Table of work function and density of states near the Fermi level for films that contain copper

The work function and density of states near the Fermi level shown here for 9 films that contain copper come from PBEsol calculations run in SIESTA 5.4.2. The structures used here come from an earlier relaxation with r2SCAN.

| crystal | crystal structure | film | work function (eV) | DOS within 0.2 eV of the Fermi level (states/eV per atom) |
|---|---|---|---|---|
| Cu2GeSe3(100) | Imm2 | 7.9 Å | 5.08 | 0.132 |
| SrCu2Sb2(100) | P4/nmm | 11.3 Å | 3.77 | 0.313 |
| Cu4Pd(010) | I4/m | 7.3 Å | 4.53 | 0.318 |
| Cu3Pt(311) | Cu3Au type | 5.5 Å | 4.61 | 0.360 |
| Al3Cu(111) | Cu3Au type | 9.0 Å | 3.91 | 0.378 |
| AlCu3Pt4(100) | I4/mmm | 3.9 Å | 5.14 | 0.454 |
| Al2Cu(111) | antifluorite | 6.6 Å | 4.14 | 0.539 |
| Al4Ni5Cu(110) | P4/mmm | 6.1 Å | 4.71 | 0.596 |
| Cu2As(100) | P4/nmm | 3.8 Å | 4.94 | 0.905 |

There is no clear connection between the density of states near the Fermi level and the work function for these crystals. With a density of states near the Fermi level of 0.313 states/eV per atom for SrCu2Sb2(100) and 0.318 states/eV per atom for Cu4Pd(010), the two are almost level, yet their values of work function differ clearly, at 3.77 eV and 4.53 eV.